### Computed lattice parameter c and density for crystals of space group R32

For 6 crystals of space group R32, the table reports the lattice parameter c and density as calculated with HSE06 in the unnamed code.

| crystal | c (Å) | density (g/cm³) |
|---|---|---|
| CaZrAl2O6 | 12.543 | 4.773 |
| SrZrAl2O6 | 12.768 | 5.371 |
| BaZrAl2O6 | 13.122 | 5.836 |
| ZrAl2PbO6 | 12.909 | 7.149 |
| BaHfAl2O6 | 13.106 | 7.198 |
| Au5Sn | 14.682 | 16.594 |

Au5Sn shows the highest density in the table, at 16.594 g/cm³, while CaZrAl2O6 shows the lowest density, at 4.773 g/cm³. As a rule, the density is higher where the lattice parameter c is larger, with some exceptions. One exception involves BaZrAl2O6 and ZrAl2PbO6. The lattice parameter c of BaZrAl2O6 (13.122 Å) exceeds that of ZrAl2PbO6 (12.909 Å), while its density (5.836 g/cm³) is lower than that of ZrAl2PbO6 (7.149 g/cm³). The density climbs steadily along CaZrAl2O6 4.773 g/cm³, SrZrAl2O6 5.371 g/cm³, BaZrAl2O6 5.836 g/cm³, where a single element descends its group.